For 11 crystals of space group I-42d, we calculated the entropy at 298 K, lattice parameter a, minimum direct gap and bulk modulus with r2SCAN, using VASP. The results are collected in the following table.

```
crystal  entropy at 298 K (J/(K·mol of atoms))   a (Å)  minimum direct gap (eV)  bulk modulus (GPa)
Be2TeSe                                  23.98  5.4178                      2.6                68.8
SiTe2                                    39.73  6.4735                      1.8                17.5
BeSnSb2                                  34.14  6.0841                      0.5                51.9
GaCuSe2                                  36.10  5.6105                      0.6                70.3
Cd2TeSe                                  45.51  6.3469                      1.0                46.0
BeSnP2                                   22.45  5.4073                      1.4                79.1
BeSnAs2                                  28.88  5.6155                      1.2                68.2
Mg2TeS                                   31.41  6.0660                      3.1                48.1
SiS2                                     22.79  5.5449                      3.7                30.4
SiO2                                     13.54  4.9624                      6.5                23.3
Mg2TeSe                                  35.00  6.2035                      3.0                43.7
```

Crystals with a larger lattice parameter a mostly have a higher entropy at 298 K as well. This does not hold for BeSnSb2 and GaCuSe2. The lattice parameter a of BeSnSb2 is larger (6.0841 Å against 5.6105 Å), but its entropy at 298 K of 34.14 J/(K·mol of atoms) is lower than the 36.10 J/(K·mol of atoms) of GaCuSe2.

Cd2TeSe has the highest entropy at 298 K of all entries (45.51 J/(K·mol of atoms)), while SiO2 has the lowest (13.54 J/(K·mol of atoms)). The mean entropy at 298 K is 35.13 J/(K·mol of atoms) for the 5 crystals that contain tellurium and 26.32 J/(K·mol of atoms) for all others.